Results for crystals that contain germanium: band gap and mean nearest-neighbour distance

The table lists 18 crystals that contain germanium with their band gap and mean nearest-neighbour distance. All values were calculated with SCAN in GPAW 26.7.0.

| crystal | structure | band gap (eV) | mean nearest-neighbour distance (Å) |
|---|---|---|---|
| CsGeBr3 | cubic perovskite | 0.67 | 3.000 |
| GeC3O8 | C2 | 4.93 | 1.400 |
| SiGe | P-3m1 | 0.34 | 2.394 |
| GeSn | P-3m1 | 0.00 | 2.614 |
| TaGe | zinc blende | 0.00 | 2.502 |
| SiGe3 | P3m1 | 0.25 | 2.417 |
| ZrSi3Ge4 | P3m1 | 0.24 | 2.429 |
| TaGe | P6_3/mmc | 0.00 | 2.518 |
| ZnCu2GeSe4 | I-42m | 0.00 | 2.399 |
| LiAg2Ge | Heusler | 0.00 | 2.738 |
| GeC | zinc blende | 1.88 | 1.982 |
| LiAlGe | half-Heusler | 0.19 | 2.588 |
| Si3Ge | R3m | 0.74 | 2.363 |
| Si4Ge3C | P-43m | 0.00 | 2.152 |
| GeC | P6_3mc | 2.41 | 1.979 |
| SiGe | Imm2 | 0.75 | 2.373 |
| Au2GeS3 | Cc | 0.83 | 2.259 |
| GeSe | rock salt | 0.00 | 2.801 |

As a tendency, the band gap is smaller in crystals whose mean nearest-neighbour distance is larger. Compare CsGeBr3 with ZnCu2GeSe4. The mean nearest-neighbour distance is 3.000 Å for CsGeBr3 and 2.399 Å for ZnCu2GeSe4. The band gap is 0.67 eV for CsGeBr3 and 0.00 eV for ZnCu2GeSe4, so it is larger for the crystal with the larger mean nearest-neighbour distance.